This entry gives the calculated defect formation energy and density of states near the Fermi level for 8 magnesium vacancies, obtained with PBEsol in GPAW 26.7.0.

```
crystal,crystal structure,defect,defect formation energy (eV),DOS within 0.4 eV of the Fermi level (states/eV per atom)
Y2Mg,R32,"Mg vacancy, cell of 23 atoms",1.635,1.33
MgSc,R-3m,"Mg vacancy, cell of 31 atoms",1.710,1.17
SrCa3Mg8,P3m1,"Mg vacancy (site 4 of 4), cell of 35 atoms",1.045,0.70
CaMg14Mn,Amm2,"Mg vacancy (site 6 of 7), cell of 31 atoms",0.660,0.52
MgIn2,C2/m,"Mg vacancy, cell of 26 atoms",0.541,0.43
MgScB4,Pmmm,"Mg vacancy, cell of 23 atoms",2.947,0.21
MgAuSb,I-4m2,"Mg vacancy, −2% biaxial strain in the (001) plane, cell of 23 atoms",0.810,0.18
Mg5TeS4,R-3m,"Mg vacancy (site 2 of 3), cell of 29 atoms",2.777,0.15
```

In these crystals, the defect formation energy does not follow the density of states near the Fermi level in any clear way. At 2.947 eV, the defect formation energy of the Mg vacancy in MgScB4 is the highest in the table. The lowest defect formation energy belongs to the Mg vacancy in MgIn2, with 0.541 eV. Each defect is neutral, and its energy counts atoms as exchanged with the pure elements.